Calculated elastic constant C12 and mean nearest-neighbour distance of crystals that contain lead

For 8 crystals that contain lead, the elastic constant C12 and mean nearest-neighbour distance were calculated with PBEsol, using VASP, and are summarised in the table.

```
crystal        structure  C12 (GPa)  mean nearest-neighbour distance (Å)
PbTe             WC type       29.7                               3.2491
SnPb4Te5          I4/mmm       50.5                               3.1892
SnPb4Se5          I4/mmm       57.2                               3.0147
YGaPb       half-Heusler       44.0                               2.9549
LaTiAlPbO6         F-43m      135.6                               2.0682
SnPbO3               R-3       64.9                               2.1182
SrTi2PbO6          Fm-3m      115.9                               2.1165
NbAlPb2O6          Fm-3m      132.4                               2.0981
```

Crystals with a higher elastic constant C12 tend to have a smaller mean nearest-neighbour distance, though not without exceptions. An exception is seen for SnPb4Te5 and YGaPb: SnPb4Te5 has the higher elastic constant C12 of the two (50.5 GPa against 44.0 GPa), yet its mean nearest-neighbour distance is larger (3.1892 Å against 2.9549 Å). If the table is divided, the 4 crystals that contain oxygen give a mean elastic constant C12 of 112.2 GPa, and the others give 45.4 GPa.